For 15 crystals of three elements, the density of states near the Fermi level and density were calculated with r2SCAN using VASP 6.6.1, and the results are collected in the table below. The mean atomic mass is derived from the formula alone and is included for reference.

```
crystal            mean atomic mass (u)  DOS within 0.2 eV of the Fermi level (states/eV per atom)  density (g/cm³)
Fe3TeO6 (R3)                         39                                                      0.780              5.8
Ni3Ag3Sn2 (Pm)                       92                                                      0.495              9.8
TiSiGe (F222)                        50                                                      0.343              5.5
ZnNiAg (P-62m)                       77                                                      0.408              9.0
ZrHfC2 (P4/mmm)                      73                                                      0.118              9.6
Li2MgIn (Heusler)                    38                                                      0.279              3.5
LaCo2C2 (I4/mmm)                     56                                                      0.458              7.7
HfNbRe2 (C2/m)                      161                                                      0.498             16.1
Hg3PbTe4 (Pm-3m)                    165                                                      0.506              9.1
Si3Sn4C (Pmm2)                       71                                                      0.159              4.9
Al3NiAg (P3m1)                       50                                                      0.186              5.3
MgCuSe2 (R3m)                        61                                                      0.597              4.4
Al4SbN3 (Cm)                         34                                                      0.234              3.8
Fe3SO6 (R3)                          30                                                      0.509              4.1
NbWO5 (I4mm)                         51                                                      0.274              4.6
```

The mean atomic mass and the density broadly move together: crystals with a higher mean atomic mass mostly show a higher density. For MgCuSe2 and Fe3TeO6 the pattern is reversed: MgCuSe2 has the higher mean atomic mass (61 u vs 39 u) but the lower density (4.4 g/cm³ vs 5.8 g/cm³).

Density is the mean atomic mass divided by the volume per atom, so MgCuSe2 can be less dense than Fe3TeO6 despite its heavier atoms. Each atom of MgCuSe2 occupies 23.175 Å³, compared with 11.238 Å³ for Fe3TeO6. The density ranges from 3.5 g/cm³ for Li2MgIn to 16.1 g/cm³ for HfNbRe2.